Band gap and formation energy for a set of crystals of space group Cm that contain oxygen

For 16 crystals of space group Cm that contain oxygen, we calculated the band gap and formation energy with PBE, using GPAW. The results are collected in the table below. Unlike the other columns, the mean atomic mass is simply worked out from the formula.

| crystal | band gap (eV) | mean atomic mass (u) | formation energy (eV/atom) |
|---|---|---|---|
| Tl6SbAsO6 | 1.3 | 108.50 | -0.81 |
| ZnSn2O3 | 1.1 | 58.47 | -1.21 |
| ZnCuSn2O6 | 0.0 | 46.23 | -1.27 |
| HfNb2GeO8 | 1.4 | 47.08 | -2.57 |
| ZrSi2SnO8 | 3.5 | 32.84 | -2.47 |
| HfGe2SnO8 | 2.1 | 47.54 | -2.01 |
| Sc2TiSiO7 | 4.0 | 25.26 | -3.19 |
| Sc2ZrSiO7 | 4.4 | 29.20 | -3.24 |
| Sc2SiSnO7 | 3.8 | 31.70 | -2.74 |
| NaZrTiBiO6 | 3.1 | 46.71 | -2.45 |
| Ca3Ti2SnO9 | 2.9 | 31.91 | -2.76 |
| HfTi2GeO8 | 2.4 | 39.57 | -2.74 |
| TiNbVO6 | 0.0 | 31.97 | -2.61 |
| MnSnSbAsO8 | 0.0 | 41.53 | -1.26 |
| Mg2In2CdSiO8 | 1.4 | 39.05 | -1.98 |
| Sc2HfSiO7 | 4.5 | 37.13 | -3.24 |

As a rule, the mean atomic mass tends to be higher where the formation energy is higher. An example that does not fit is Sc2SiSnO7, whose formation energy (-2.74 eV/atom) is higher than that of Sc2HfSiO7 (-3.24 eV/atom), although its mean atomic mass (31.70 u) is lower than that of Sc2HfSiO7 (37.13 u). Averaged over the 4 crystals that contain scandium, the formation energy is -3.10 eV/atom. For the rest it is -2.01 eV/atom. Whether all of these crystals can be made is not something these calculations answer. Some of them exist only on paper.